### Crystals that contain arsenic: densities of states near the Fermi level

For 11 crystals that contain arsenic, we calculated densities of states near the Fermi level with PBE, using PySCF. The results are given in the following table. Only the mean atomic mass is not a calculated quantity here. It is fixed by the formula.

| crystal | structure | DOS within 0.2 eV of the Fermi level (states/eV per atom) | mean atomic mass (u) |
|---|---|---|---|
| AlGa2As2N | P3m1 | 0.104 | 55.0 |
| BAs | rock salt | 0.397 | 42.9 |
| GaInSbAs | P3m1 | 0.111 | 95.3 |
| ErAs | rock salt | 5.485 | 121.1 |
| Ta2AsP | Imm2 | 0.136 | 116.9 |
| BAs | NiAs type | 0.314 | 42.9 |
| AlGaAsN | P3m1 | 0.145 | 46.4 |
| AgAs2 | Pnnm | 0.254 | 85.9 |
| AlAs | rock salt | 0.414 | 51.0 |
| In2BAs3 | P3m1 | 0.068 | 77.5 |
| InSbAsP | Pmm2 | 0.194 | 85.6 |

The density of states near the Fermi level does not follow the mean atomic mass in any evident way for this set of crystals. The density of states near the Fermi level ranges from 0.068 states/eV per atom for In2BAs3 to 5.485 states/eV per atom for ErAs.